## Computed mean nearest-neighbour distance and minimum direct gap of crystals that contain oxygen

The values of mean nearest-neighbour distance and minimum direct gap in the table come from r2SCAN+D3(BJ)-ATM calculations in the unnamed plane-wave code on 9 crystals that contain oxygen.

```
crystal              mean nearest-neighbour distance (Å)  minimum direct gap (eV)
KBa4Sb3O (I4/mcm)                                  2.858                      1.4
La2O3 (P-3m1)                                      2.434                      4.3
Ba2ZrO4 (I4/mmm)                                   2.251                      3.8
Ba2TaAlO6 (P4/mmm)                                 2.129                      1.7
LiNbO2 (P6_3/mmc)                                  2.109                      1.9
Li2O (antifluorite)                                1.968                      6.3
TiO2 (I4_1/amd)                                    1.930                      2.9
NaMgBO3 (C2/c)                                     1.675                      4.7
CO2 (P6_222)                                       1.383                      7.2
```

Where the mean nearest-neighbour distance is larger, the minimum direct gap is usually smaller. One exception involves La2O3 and LiNbO2. The mean nearest-neighbour distance of La2O3 is larger (2.434 Å against 2.109 Å), but its minimum direct gap is larger (4.3 eV against 1.9 eV). Li2O and TiO2 have nearly the same mean nearest-neighbour distance (1.968 Å and 1.930 Å) but clearly different values of the minimum direct gap (6.3 eV and 2.9 eV).